**Computed maximum atomic spin moment and substitution energy of point defects in crystals that contain gold**

The table below lists 7 point defects in crystals that contain gold with their maximum atomic spin moment and substitution energy. All of these values come from r2SCAN calculations run in VASP 6.6.1.

```
crystal,crystal structure,defect,max. spin moment of an atom (μB),substitution energy (eV)
NbAu3Te4,P-43m,"Cd-doped, cell of 32 atoms",0.4,0.55
In4Co7Au,P2/m,"Zn-doped, cell of 24 atoms",2.1,-0.54
In2CoAu2,P3m1,"Ga-doped, cell of 30 atoms",1.7,0.23
TiAu2,I4/mmm,"Ta-doped, cell of 27 atoms",0.5,1.38
Cs4AgAu3O4,Fmm2,"Co-doped, cell of 36 atoms",1.9,-0.08
Au,fcc,"V-doped, cell of 27 atoms",2.7,-0.12
AuPt3,Cu3Au type,"Co-doped, cell of 32 atoms",2.4,-0.74
```

Of all the crystals here, Ta-doped TiAu2 has the highest substitution energy, at 1.38 eV, and Co-doped AuPt3 has the lowest, at -0.74 eV. Roughly speaking, the crystals with the larger maximum atomic spin moment are the ones with the lower substitution energy, though there are exceptions. One pair that breaks the pattern is Ta-doped TiAu2 and Cd-doped NbAu3Te4. The maximum atomic spin moment of Ta-doped TiAu2 is 0.5 μB and that of Cd-doped NbAu3Te4 is 0.4 μB, yet the substitution energy of Ta-doped TiAu2, 1.38 eV, is higher than the 0.55 eV of Cd-doped NbAu3Te4.